Maximum shift of a host atom and defect formation energy for a set of point defects in crystals that contain carbon

The following table covers 8 point defects in crystals that contain carbon. The maximum shift of a host atom and defect formation energy given there were calculated in UPET with PET-OMat-S.

```
crystal   crystal structure                                      defect  max. shift of a host atom (Å)  defect formation energy (eV)
SiSnC2                 P3m1  Sn vacancy (site 2 of 2), cell of 31 atoms                          0.114                         5.437
TaNbC                  P3m1                Ta vacancy, cell of 26 atoms                          0.076                         4.302
CaCN2                  R-3m           Cu interstitial, cell of 33 atoms                          0.166                         2.912
WSiC2                  P3m1           Li interstitial, cell of 33 atoms                          0.169                         0.722
ZrSiC2               Pmc2_1                Si vacancy, cell of 31 atoms                          1.214                         4.009
YbC6               P6_3/mmc                 C vacancy, cell of 55 atoms                          1.098                         1.335
Cd2AgCCl               P4mm           Cl interstitial, cell of 31 atoms                          0.816                         0.629
Nb2AlC             P6_3/mmc         Nb-on-Al antisite, cell of 32 atoms                          0.064                         1.042
```

There is no evident connection between the defect formation energy and the maximum shift of a host atom among these crystals. Of the crystals in the table, the Si vacancy in ZrSiC2 has the largest maximum shift of a host atom, at 1.214 Å, and the Nb-on-Al antisite in Nb2AlC has the smallest maximum shift of a host atom, at 0.064 Å. The defects are neutral, and their energies refer to atoms exchanged with the pure elements.